Calculations with LDA in GPAW 26.7.0 provide the electron affinity, minimum direct gap and ionisation energy of the 10 films with (110) faces that contain selenium gathered in the table below. The crystal structures used here had been relaxed beforehand with PBEsol.

<table>
<tr><th>crystal</th><th>crystal structure</th><th>film</th><th>electron affinity (eV)</th><th>minimum direct gap (eV)</th><th>ionisation energy (eV)</th></tr>
<tr><td>Cd2SeS(110)</td><td>P4/mmm</td><td>5.5 Å</td><td>5.0</td><td>1.427</td><td>5.51</td></tr>
<tr><td>GaCuSe2(110)</td><td>I-42d</td><td>5.9 Å</td><td>4.7</td><td>0.950</td><td>5.36</td></tr>
<tr><td>AlCuSe2(110)</td><td>I-42d</td><td>3.9 Å</td><td>3.7</td><td>2.421</td><td>6.06</td></tr>
<tr><td>GeSe2(110)</td><td>Pa-3</td><td>9.6 Å</td><td>4.3</td><td>0.671</td><td>4.75</td></tr>
<tr><td>SnSe(110)</td><td>rock salt</td><td>12.6 Å</td><td>4.4</td><td>0.368</td><td>4.68</td></tr>
<tr><td>GaAgSe2(110)</td><td>I-42d</td><td>4.2 Å</td><td>4.1</td><td>2.307</td><td>6.20</td></tr>
<tr><td>CdSe(110)</td><td>zinc blende</td><td>17.2 Å</td><td>5.0</td><td>0.842</td><td>5.85</td></tr>
<tr><td>Zn2TeSe(110)</td><td>–</td><td>8 Å, Te at the surface</td><td>3.6</td><td>1.623</td><td>5.22</td></tr>
<tr><td>Pb2SeS(110)</td><td>P4mm</td><td>15.3 Å</td><td>3.9</td><td>0.574</td><td>4.50</td></tr>
<tr><td>Zn2SeS(110)</td><td>–</td><td>8 Å, S at the surface</td><td>4.2</td><td>1.860</td><td>6.09</td></tr>
</table>

Comparing the minimum direct gap with the ionisation energy, one finds that the two mostly rise together, a larger minimum direct gap going with a higher ionisation energy in most of the table. The tendency does not hold everywhere. Compared with CdSe(110), Zn2TeSe(110) has the larger minimum direct gap (1.623 eV against 0.842 eV) but an ionisation energy that is lower, 5.22 eV against 5.85 eV. Of the crystals listed, AlCuSe2(110) has the largest minimum direct gap, 2.421 eV, and SnSe(110) the smallest, at 0.368 eV.